Each row of the table is one of 20 crystals that contain arsenic, and the columns give its density and volume per atom. The numbers were calculated in MACE with MACE-MPA-0.

| crystal | structure | density (g/cm³) | volume per atom (Å³) |
|---|---|---|---|
| KMgAs | P6_3mc | 2.3 | 33.50 |
| EuCd2SbAs | P-3m1 | 6.8 | 27.84 |
| Al4BiSbAs2 | R3m | 4.5 | 27.05 |
| Al3GaSb2As2 | Fmm2 | 4.3 | 26.45 |
| AlGa2As3 | Cm | 4.6 | 23.56 |
| NaMgAs | P4/nmm | 2.9 | 23.26 |
| Ga5As4P | R3m | 4.9 | 23.05 |
| AlGa4InAs2P4 | Cm | 4.2 | 22.63 |
| AlGa2As2P | C2 | 4.3 | 22.58 |
| Ga8AsP7 | R3 | 4.5 | 19.79 |
| AlBAs2 | P3m1 | 4.1 | 18.84 |
| Li4GaIn2As | C2/m | 4.7 | 17.91 |
| EuNi2As2 | I4/mmm | 8.2 | 16.97 |
| CoAs2 | P2_1/c | 7.4 | 15.68 |
| Ta2SbAsO8 | Pnn2 | 6.8 | 14.06 |
| SmAsO4 | I4_1/a | 6.3 | 12.76 |
| LiFeAs2O7 | C2 | 4.0 | 12.26 |
| Mn2AsPO8 | Amm2 | 3.9 | 12.06 |
| MnAs2O6 | P-31m | 5.0 | 11.13 |
| B6AsP2N3 | Cm | 3.7 | 9.22 |

Knowing the volume per atom of a crystal in this table tells you little about its density. All densities in this data set come from one relation: the mean atomic mass in u, divided by the volume per atom in Å³, multiplied by 1.6605 to give g/cm³. The 5 crystals that contain oxygen have a mean volume per atom of 12.45 Å³. The others have a mean of 21.89 Å³.